### Volume per atom and density of crystals that contain arsenic

Listed below are 12 crystals that contain arsenic together with their volume per atom and density. These values were obtained from calculations with PBE performed in the unnamed code. The column for the mean atomic mass was determined by the formula of each compound, not by the calculations.

\begin{tabular}{lrrrr}
\hline
crystal & structure & volume per atom (Å³) & mean atomic mass (u) & density (g/cm³) \\
\hline
In5Sb2As3 & P2 & 27.0 & 104.2 & 6.408 \\
Be3As2 & R-3m & 17.9 & 35.4 & 3.287 \\
B3As5 & Immm & 17.3 & 50.9 & 4.879 \\
Al3BAs4 & P-43m & 20.9 & 48.9 & 3.888 \\
MnCuAs & P4/nmm & 13.0 & 64.5 & 8.224 \\
AsP2 & P-4m2 & 25.4 & 45.6 & 2.980 \\
Al3InAs4 & Amm2 & 24.9 & 61.9 & 4.133 \\
In5Sb3As2 & Pm & 26.9 & 108.9 & 6.727 \\
Ga3InAsP & P6mm & 34.2 & 71.6 & 3.475 \\
AlIn3As4 & P-4m2 & 27.9 & 83.9 & 4.989 \\
InAs & Fd-3m & 22.7 & 94.9 & 6.952 \\
ScAs6 & Cmmm & 21.1 & 70.6 & 5.558 \\
\hline
\end{tabular}

The density was highest for MnCuAs, at 8.224 g/cm³, and lowest for AsP2, at 2.980 g/cm³. Crystals with a higher density generally also had a higher mean atomic mass.

This did not hold for B3As5 and Ga3InAsP. The density of B3As5, 4.879 g/cm³, exceeded that of Ga3InAsP, 3.475 g/cm³, but the mean atomic mass of B3As5 was lower, at 50.9 u against 71.6 u. Ga3InAsP was less dense than B3As5 even though its atoms were heavier. The explanation was the volume per atom, which was 34.2 Å³ for Ga3InAsP compared with 17.3 Å³ for B3As5.